Point defects in crystals that contain sulfur: maximum shift of a host atom, defect formation energy and gap between filled and empty levels

The table below gives maximum shift of a host atom, defect formation energy and gap between filled and empty levels for 11 point defects in crystals that contain sulfur, calculated with r2SCAN using the unnamed plane-wave code.

| crystal | crystal structure | defect | max. shift of a host atom (Å) | defect formation energy (eV) | gap between filled and empty levels (eV) |
|---|---|---|---|---|---|
| Na2SO4 | Fddd | Na interstitial, cell of 43 atoms | 0.45 | 3.33 | 0.000 |
| Zn6SeS5 | Cm | H interstitial, cell of 25 atoms | 0.46 | 2.74 | 0.000 |
| Li2S | antifluorite | Li vacancy, cell of 47 atoms | 0.17 | 1.40 | 0.000 |
| Cd5HgSeS5 | P31m | H interstitial, cell of 37 atoms | 0.51 | 1.40 | 0.000 |
| ZrSO | P4/nmm | Zr vacancy, cell of 47 atoms | 0.61 | 11.11 | 0.000 |
| PbSb2S3O3 | Cm | Pb-on-Sb antisite, cell of 27 atoms | 0.29 | 2.20 | 0.000 |
| La3SO3 | R-3 | Cu interstitial, cell of 29 atoms | 0.06 | 0.79 | 0.372 |
| NbReMoS6 | – | S vacancy (next to 2 Nb and 1 Re), sheet, cell of 26 atoms | 0.10 | 2.75 | 0.923 |
| MgZnCd2S4 | P3m1 | S vacancy (next to 1 Mg and 3 Zn), cell of 31 atoms | 0.77 | 4.28 | 1.566 |
| MgCdSeS | Pmm2 | S-on-Se antisite, cell of 32 atoms | 0.10 | -0.27 | 2.180 |
| Zn2SeS | R3m | Se vacancy, cell of 27 atoms | 0.60 | 3.54 | 2.554 |

The defect formation energy ranges from -0.27 eV for the S-on-Se antisite in MgCdSeS to 11.11 eV for the Zr vacancy in ZrSO. Across the table, a larger maximum shift of a host atom tends to go with a higher defect formation energy. Compare the H interstitial in Cd5HgSeS5 with the S vacancy in NbReMoS6. Although the H interstitial in Cd5HgSeS5 has the larger maximum shift of a host atom (0.51 Å, against 0.10 Å), its defect formation energy of 1.40 eV is lower than the 2.75 eV of the S vacancy in NbReMoS6. The maximum shift of a host atom is almost the same for the Zr vacancy in ZrSO (0.61 Å) and the Se vacancy in Zn2SeS (0.60 Å), yet the defect formation energy differs clearly, 11.11 eV against 3.54 eV. Keep in mind that the defects are neutral and that their energies refer to exchange of atoms with the pure elements.